Point defects in crystals that contain germanium: outward shift of the neighbours and maximum shift of a host atom from calculation

Using VASP at the PBEsol level, the outward shift of the neighbours and maximum shift of a host atom were worked out for 11 point defects in crystals that contain germanium, as the table shows.

| crystal | crystal structure | defect | mean outward shift of neighbours (Å) | max. shift of a host atom (Å) |
|---|---|---|---|---|
| SnGeSiC | P3m1 | Sn vacancy (site 1 of 3), cell of 35 atoms | 0.451 | 0.614 |
| Si3GeO8 | C2/m | Si vacancy (site 2 of 2), cell of 35 atoms | 0.108 | 0.141 |
| Hf4Co7Ge6 | Im-3m | Hf-on-Co antisite (6-fold site), cell of 34 atoms | 0.105 | 0.105 |
| SiGeSn2O8 | Cmm2 | Sn vacancy (site 2 of 2), cell of 23 atoms | 0.065 | 0.109 |
| PbGeO3 | cubic perovskite | O vacancy, cell of 39 atoms | 0.045 | 0.245 |
| Co4SiGe | Pmc2_1 | Ge-on-Co antisite (next to 8 Co, 2 Ge and 3 Si), cell of 24 atoms | 0.031 | 0.305 |
| Hf4Si2GeSnO16 | P-4m2 | Si-on-Hf antisite (site 3 of 3), cell of 24 atoms | -0.032 | 0.262 |
| Si2GeN4 | Pm | Si-on-Ge antisite (site 2 of 2), cell of 28 atoms | -0.073 | 0.081 |
| GeSb2Se4 | R-3m | Se vacancy (next to 3 Ge and 3 Se), cell of 27 atoms | -0.084 | 0.850 |
| CdGeAs2 | I-42d | Ge-on-Cd antisite, cell of 32 atoms | -0.089 | 0.095 |
| Si3Ge2SnC2 | P3m1 | Ge vacancy (site 1 of 2), cell of 31 atoms | -0.508 | 0.593 |

The maximum shift of a host atom ranged from 0.081 Å for the Si-on-Ge antisite in Si2GeN4 to 0.850 Å for the Se vacancy in GeSb2Se4. The outward shifts of the neighbours did not follow the maximum shifts of a host atom in any evident way.